# Results for crystals of three elements: formation energy, density and volume per atom

This table contains formation energy, density and volume per atom of 6 crystals of three elements, computed at the PBE level with VASP. Values of mean atomic mass are taken from the formula and were not calculated.

| crystal | structure | formation energy (eV/atom) | mean atomic mass (u) | density (g/cm³) | volume per atom (Å³) |
|---|---|---|---|---|---|
| Mg3CdF8 | Pm-3m | -3.051 | 28.11 | 4.141 | 11.3 |
| Ni3Se2S | P3m1 | -0.231 | 61.01 | 5.816 | 17.4 |
| ZrHf2S6 | Immm | -1.237 | 71.17 | 5.856 | 20.2 |
| Ta2NbAl9 | C2/m | -0.359 | 58.14 | 6.050 | 16.0 |
| K3Au3Sb2 | R-3m | -0.473 | 118.97 | 6.187 | 31.9 |
| TaNbP2 | P4/mmm | -0.536 | 83.95 | 8.579 | 16.2 |

At the top of the range in density stands TaNbP2 with 8.579 g/cm³. At the bottom stands Mg3CdF8 with 4.141 g/cm³. Where the density is higher, the mean atomic mass is usually higher too. One exception is given by Ta2NbAl9 and Ni3Se2S, with values of density of 6.050 g/cm³ and 5.816 g/cm³ and values of mean atomic mass of 58.14 u and 61.01 u. Here the crystal with the higher density, Ta2NbAl9, has the lower mean atomic mass. Although its atoms are heavier on average than those of Ta2NbAl9, Ni3Se2S is the less dense crystal. Each atom takes up more room (17.4 Å³ against 16.0 Å³), and density is the mean atomic mass divided by the volume per atom.

Slightly too large volumes, and hence slightly too low densities, are usually given by PBE.